Volume per atom, band gap and density across crystals that contain zinc

This table holds volume per atom, band gap and density for 10 crystals that contain zinc, all calculated in the unnamed code at the PBEsol level.

| crystal | volume per atom (Å³) | band gap (eV) | density (g/cm³) |
|---|---|---|---|
| Zn2NiH4 (Cmmm) | 7.77 | 0.000 | 5.910 |
| Mg2MnZnO4 (P4mm) | 9.77 | 0.000 | 4.948 |
| MgZn2O3 (Imm2) | 11.80 | 1.406 | 4.762 |
| MgZn2O3 (Cmc2_1) | 11.81 | 1.341 | 4.757 |
| ZnNiAg2 (P4/mmm) | 14.18 | 0.000 | 9.948 |
| ZnCu2PbS4 (I-42m) | 20.17 | 0.000 | 5.434 |
| Zn2CdSe2S (P3m1) | 23.10 | 1.103 | 5.189 |
| MgZn2Te3 (Cmc2_1) | 29.62 | 1.526 | 5.025 |
| MgZn2Te3 (P6_3mc) | 29.66 | 1.329 | 5.019 |
| Ac2ZnHg (Heusler) | 29.90 | 0.000 | 9.997 |

The 5 crystals that contain magnesium have a mean band gap of 1.120 eV. The others average 0.221 eV. Crystals with a larger band gap mostly have a lower density. The tendency does not hold for Zn2CdSe2S and Mg2MnZnO4. Despite a larger band gap (1.103 eV against 0.000 eV), Zn2CdSe2S has a higher density, 5.189 g/cm³ against 4.948 g/cm³. Comparing MgZn2Te3 (Cmc2_1) with MgZn2O3 (Cmc2_1) gives a further exception. With 1.526 eV, the band gap of MgZn2Te3 (Cmc2_1) is larger than the 1.341 eV of MgZn2O3 (Cmc2_1), but the density of MgZn2Te3 (Cmc2_1) is higher: 5.025 g/cm³ versus 4.757 g/cm³.